# Calculated density of states near the Fermi level, change in volume per atom and distance to the site's neighbours of point defects in crystals that contain gold

Calculations with VASP at the r2SCAN level have now been completed for 11 point defects in crystals that contain gold, and the table gives their density of states near the Fermi level, change in volume per atom and distance to the site's neighbours.

```
crystal      crystal structure                                            defect  DOS within 0.4 eV of the Fermi level (states/eV per atom)  change in volume (%)  mean distance to neighbours (Å)
Zr3Au                    Pm-3n                        In-doped, cell of 32 atoms                                                        0.9                  0.82                             3.13
Ag3Au               Cu3Au type                        Pt-doped, cell of 32 atoms                                                        0.2                 -0.58                             2.88
InAu3                     Pmmn                                            25% Cd                                                        0.3                 -0.54                             2.96
Au5Sn                      R32                                            25% Rh                                                        0.4                 -2.08                             2.89
LaAuSn                  P6_3mc  25% Li, +1.2% biaxial strain in the (0001) plane                                                        0.2                  0.25                             3.11
Cu5Au3Sn8                 P2/m                                          12.5% Ga                                                        0.3                 -2.26                             2.70
GaAu                      Pnma                                          6.25% Si                                                        0.3                 -0.09                             2.71
AuSn                 NiAs type                        Ta-doped, cell of 32 atoms                                                        0.4                 -0.80                             2.74
Ti3Au                    Pm-3n                                          4.17% Hf                                                        1.0                  0.90                             2.99
InAuSn2                  P-6m2                                          12.5% Zn                                                        0.4                 -0.17                             2.89
Cu3Au3Sn5Bi               P3m1                                          16.7% Ag                                                        0.4                  0.10                             2.88
```

The largest distance to the site's neighbours in the table belongs to In-doped Zr3Au, at 3.13 Å, and the smallest to Cu5Au3Sn8 with 12.5% Ga, at 2.70 Å. In general, the distance to the site's neighbours is larger where the change in volume per atom is larger, with some exceptions. Against this trend, GaAu with 6.25% Si has a larger change in volume per atom than Au5Sn with 25% Rh (-0.09 % and -2.08 %), but its distance to the site's neighbours of 2.71 Å is smaller than the 2.89 Å of Au5Sn with 25% Rh.